Maximum zone-centre phonon frequency without LO shift and formation energy of crystals of three elements

Using rVV10 in the unnamed code, we calculated the maximum zone-centre phonon frequency without LO shift and formation energy of 7 crystals of three elements, and the results are listed below. Mean atomic mass needs no calculation of the crystal. It is fixed by the formula.

| crystal | max. phonon at Γ, no LO shift (cm⁻¹) | mean atomic mass (u) | formation energy (eV/atom) |
|---|---|---|---|
| C4S3F4 (P-1) | 1466 | 20.02 | −0.530 |
| Ge3Sn5O8 (P4mm) | 505 | 58.71 | −1.346 |
| PdSeS (Pca2_1) | 347 | 72.48 | −0.303 |
| Hf3SnS8 (P-3m1) | 341 | 75.89 | −1.397 |
| SbTeS2 (P1) | 299 | 78.37 | −0.174 |
| IrOsS4 (P2/m) | 336 | 85.11 | −0.281 |
| GeSb4Te7 (P-3m1) | 159 | 121.07 | −0.118 |

Crystals with a higher maximum zone-centre phonon frequency without LO shift tend to have a lower mean atomic mass, though there are exceptions. Counterexample: IrOsS4, maximum zone-centre phonon frequency without LO shift 336 cm⁻¹, mean atomic mass 85.11 u, against SbTeS2, maximum zone-centre phonon frequency without LO shift 299 cm⁻¹, mean atomic mass 78.37 u. The maximum zone-centre phonon frequency without LO shift is higher for IrOsS4, the mean atomic mass higher. The highest maximum zone-centre phonon frequency without LO shift in the table belongs to C4S3F4 (1466 cm⁻¹). The lowest maximum zone-centre phonon frequency without LO shift belongs to GeSb4Te7 (159 cm⁻¹).